### Calculated mean nearest-neighbour distance and density of elemental crystals

The following table holds the mean nearest-neighbour distance and density of 8 elemental crystals. All values come from calculations with revTPSS in VASP.

```json
[
  {"crystal": "V", "structure": "hcp", "mean nearest-neighbour distance (Å)": 2.5907, "density (g/cm³)": 6.29},
  {"crystal": "Ag", "structure": "fcc", "mean nearest-neighbour distance (Å)": 2.8669, "density (g/cm³)": 10.75},
  {"crystal": "Si", "structure": "P6_3/mmc", "mean nearest-neighbour distance (Å)": 2.3500, "density (g/cm³)": 2.32},
  {"crystal": "Zr", "structure": "hcp", "mean nearest-neighbour distance (Å)": 3.1655, "density (g/cm³)": 6.63},
  {"crystal": "Na", "structure": "bcc", "mean nearest-neighbour distance (Å)": 3.6014, "density (g/cm³)": 1.06},
  {"crystal": "Sn", "structure": "fcc", "mean nearest-neighbour distance (Å)": 3.3299, "density (g/cm³)": 7.55},
  {"crystal": "La", "structure": "P6_3/mmc", "mean nearest-neighbour distance (Å)": 3.6636, "density (g/cm³)": 6.53},
  {"crystal": "Sn", "structure": "I4_1/amd", "mean nearest-neighbour distance (Å)": 3.0105, "density (g/cm³)": 7.42}
]
```

For these crystals, knowing the density tells us little about the mean nearest-neighbour distance. The density is highest for Ag, at 10.75 g/cm³, and lowest for Na, at 1.06 g/cm³.